# Maximum gap near the Fermi level and change in volume per atom for a set of arsenic-doped crystals that contain selenium

The table lists the maximum gap near the Fermi level and change in volume per atom of 13 arsenic-doped crystals that contain selenium. All values were calculated with r2SCAN in VASP 6.6.1.

<table>
<tr><th>crystal</th><th>crystal structure</th><th>defect</th><th>max. gap near the Fermi level (eV)</th><th>change in volume (%)</th></tr>
<tr><td>Li2Cu2TeSe</td><td>P4mm</td><td>As-doped, cell of 24 atoms</td><td>1.2</td><td>-2.78</td></tr>
<tr><td>ZnCd3Te3Se</td><td>R3m</td><td>As-doped, cell of 32 atoms</td><td>0.9</td><td>-1.71</td></tr>
<tr><td>Zn2TeSe</td><td>R3m</td><td>As-doped, cell of 28 atoms</td><td>1.2</td><td>-0.48</td></tr>
<tr><td>Cd2HgSe3</td><td>I-4m2</td><td>As-doped, cell of 30 atoms</td><td>0.3</td><td>-0.24</td></tr>
<tr><td>Cd3SeS2</td><td>P3m1</td><td>As-doped, cell of 36 atoms</td><td>0.9</td><td>-0.21</td></tr>
<tr><td>Cr2CdSe4</td><td>spinel</td><td>As-doped, cell of 28 atoms</td><td>0.6</td><td>-0.18</td></tr>
<tr><td>ZrSe2</td><td>P2_1/c</td><td>As-doped, cell of 24 atoms</td><td>0.4</td><td>0.05</td></tr>
<tr><td>BaCu2Se2</td><td>I4/mmm</td><td>As-doped, cell of 25 atoms</td><td>0.5</td><td>0.22</td></tr>
<tr><td>SrSe</td><td>rock salt</td><td>As-doped, cell of 32 atoms</td><td>2.1</td><td>0.27</td></tr>
<tr><td>Na2MgSe2</td><td>Ibam</td><td>As-doped, cell of 30 atoms</td><td>1.6</td><td>0.39</td></tr>
<tr><td>Cd2SeS</td><td>R3m</td><td>As-doped, +0.5% biaxial strain in the (0001) plane, cell of 28 atoms</td><td>1.1</td><td>0.48</td></tr>
<tr><td>ReSeS</td><td>F-43m</td><td>As-doped, cell of 24 atoms</td><td>0.5</td><td>0.55</td></tr>
<tr><td>Zn2SeS</td><td>P-4m2</td><td>As-doped, cell of 32 atoms</td><td>1.8</td><td>0.77</td></tr>
</table>

No clear tendency connects the change in volume per atom with the maximum gap near the Fermi level in these crystals. The largest value of the change in volume per atom is 0.77 %, for As-doped Zn2SeS. The smallest is -2.78 %, for As-doped Li2Cu2TeSe. The mean change in volume per atom is -1.66 % for the crystals that contain tellurium. There are 3 of them. The mean for all other crystals is 0.21 %.